Minimum direct gap, ionisation energy and electron affinity across a set of films that contain tellurium

Using the unnamed code with r2SCAN, the minimum direct gap, ionisation energy and electron affinity were calculated for 13 films that contain tellurium, and the results are gathered in the table. The structures used here come from a prior relaxation with PBEsol.

```
crystal            crystal structure    film  minimum direct gap (eV)  ionisation energy (eV)  electron affinity (eV)
WTeO6(10-10)                     R-3   7.3 Å                    1.396                     8.2                     6.8
ReMoTe2S2(110)                  Imm2  10.1 Å                    0.382                     4.8                     4.6
In4Te3O3(010)                     Cm   8.3 Å                    1.284                     5.7                     4.5
ScZn2Te3H(11-20)               P-6m2   7.8 Å                    0.969                     5.5                     4.5
ScGe2SbTe5(010)                   Cm   8.9 Å                    0.462                     4.7                     4.4
GeSn4Te2S3(010)                  R3m   6.2 Å                    0.581                     4.6                     4.1
Zn5Te2S3(100)                     C2  17.8 Å                    1.606                     5.7                     4.1
Ge2BiSbTe5(010)                   Cm  12.1 Å                    0.579                     4.6                     4.0
AlAuTe2(11-20)                  P3m1   8.8 Å                    1.389                     5.4                     4.0
CdTe(10-10)                   P3_121   5.2 Å                    1.698                     5.6                     3.9
GeSnSb2Te5(010)                   Cm   6.1 Å                    0.621                     4.4                     3.8
Pb4TeSe2S(110)                  P4mm   9.2 Å                    0.749                     4.4                     3.7
ZnBe2CdTe3Se(010)                 Cm   8.2 Å                    2.681                     5.8                     3.2
```

The minimum direct gap and the ionisation energy tend to rise together, with a larger minimum direct gap generally accompanied by a higher ionisation energy. Pb4TeSe2S(110) does not fit this tendency: its minimum direct gap is larger than that of ReMoTe2S2(110) (0.749 eV against 0.382 eV), yet its ionisation energy is lower (4.4 eV against 4.8 eV).